# Calculated work function, surface energy and mean nearest-neighbour distance of films that contain palladium

The table lists 8 films that contain palladium with their work function, surface energy and mean nearest-neighbour distance, all calculated with LDA in the unnamed plane-wave code.

| crystal | crystal structure | film | work function (eV) | surface energy (J/m²) | mean nearest-neighbour distance (Å) |
|---|---|---|---|---|---|
| LaPd2As2(100) | I4/mmm | 8.5 Å | 4.15 | 1.31 | 2.58 |
| ThPd2Si2(100) | I4/mmm | 6.3 Å | 4.33 | 1.92 | 2.52 |
| NiPdGe2(010) | Pmc2_1 | 5.9 Å | 4.56 | 1.83 | 2.38 |
| PdPtSi2(010) | Pmc2_1 | 11.9 Å | 5.01 | 2.38 | 2.38 |
| Pd2Si(10-10) | P-62m | 5.6 Å | 5.01 | 1.92 | 2.37 |
| NiPdSi2(010) | P2_1/m | 10.1 Å | 5.03 | 1.94 | 2.27 |
| Co2Ni2Pd(110) | I4mm | 3.5 Å | 5.26 | 2.60 | 2.32 |
| Co3Pd2PtO6(100) | C2/m | 19.0 Å | 5.71 | 2.47 | 1.86 |

On the whole, the work function falls as the mean nearest-neighbour distance rises: where the mean nearest-neighbour distance is larger, the work function tends to be smaller. One case against the tendency: Co2Ni2Pd(110) has a mean nearest-neighbour distance of 2.32 Å and NiPdSi2(010) one of 2.27 Å, but the work function of Co2Ni2Pd(110) (5.26 eV) is larger than that of NiPdSi2(010) (5.03 eV). The work function ranges from 4.15 eV for LaPd2As2(100) up to 5.71 eV for Co3Pd2PtO6(100).